## Point defects in crystals that contain aluminium: maximum atomic spin moment and gap between filled and empty levels

This page collects calculated maximum atomic spin moment and gap between filled and empty levels for 7 point defects in crystals that contain aluminium. The calculations used r2SCAN0 in VASP. The crystal structures were relaxed beforehand with PBE.

```
crystal    crystal structure                            defect  max. spin moment of an atom (μB)  gap between filled and empty levels (eV)
AlGaO3                  C2/m                            25% Mg                              0.22                                     0.000
AlIn3N4                 P3m1  N interstitial, cell of 33 atoms                              0.51                                     0.000
AlGaIn2O6              P-6m2        Hg-doped, cell of 30 atoms                              0.13                                     0.000
Al3GaO6                   R3                          16.7% Sn                              0.37                                     1.244
ScAl2N3                P-3m1  H interstitial, cell of 37 atoms                              0.21                                     1.431
Al5BP6                    Cm  H interstitial, cell of 37 atoms                              0.36                                     2.306
CaAlF5                  C2/c        Ge-doped, cell of 28 atoms                              0.44                                     2.711
```

The 3 crystals that contain oxygen have a mean gap between filled and empty levels of 0.415 eV. The others average 1.612 eV. Knowing the maximum atomic spin moment tells little about the gap between filled and empty levels here.